The lattice parameter b, formation energy and density given here for 10 crystals of space group Pm that contain silicon were obtained by calculation, with WC as the method and SIESTA as the code.

```
crystal      b (Å)  formation energy (eV/atom)  density (g/cm³)
SiGePb4C2   4.0808                       1.088              7.9
Hf3Ta5Si8   3.7746                      -0.613             11.0
Si7C9       2.7597                       0.395              3.1
Zr3Ta5Si8   3.7649                      -0.660              9.2
Ti2TaNbSi8  3.5789                      -0.531              5.7
ZrHf2SiO8   3.1265                      -3.414              7.4
Ti2PdPtSi4  3.7399                      -0.533              6.9
Zr3Ti5Si8   3.6885                      -0.883              4.9
Hf3Ti5Si8   3.6820                      -0.843              6.7
Zr3Hf5Si8   3.7736                      -0.943              8.5
```

Looking at the lattice parameter b column, SiGePb4C2 stands at the top with 4.0808 Å, whereas Si7C9, at 2.7597 Å, has the smallest lattice parameter b of the table. The two properties tend to move together: where the density is higher, the lattice parameter b is usually larger too. A counterexample appears with ZrHf2SiO8 and Zr3Ti5Si8: with 7.4 g/cm³ against 4.9 g/cm³, ZrHf2SiO8 has the higher density, and still its lattice parameter b is smaller, at 3.1265 Å compared with 3.6885 Å.